# Table of formation energy and mean nearest-neighbour distance for crystals of two elements

Listed below are the calculated formation energy and mean nearest-neighbour distance of 7 crystals of two elements. The calculations were done with SevenNet-0 in SevenNet 0.13.0.

| crystal | formation energy (eV/atom) | mean nearest-neighbour distance (Å) |
|---|---|---|
| LaY (P3m1) | 0.0150 | 3.62 |
| Nb3Bi (Pm-3n) | 0.0828 | 2.78 |
| TaPd (P4/nmm) | -0.3772 | 2.72 |
| CaCu5 (P6/mmm) | -0.1291 | 2.58 |
| TiS (WC type) | -1.4268 | 2.48 |
| NiAs (NiAs type) | -0.2994 | 2.45 |
| Mn2P (P-62m) | -0.5399 | 2.33 |

- The highest formation energy in the table belongs to Nb3Bi, with 0.0828 eV/atom, and the lowest formation energy to TiS, with -1.4268 eV/atom.
- In most cases, a higher formation energy goes together with a larger mean nearest-neighbour distance.
- Nb3Bi is an exception to this trend: its formation energy is higher than that of LaY (0.0828 eV/atom against 0.0150 eV/atom), yet its mean nearest-neighbour distance is smaller (2.78 Å against 3.62 Å).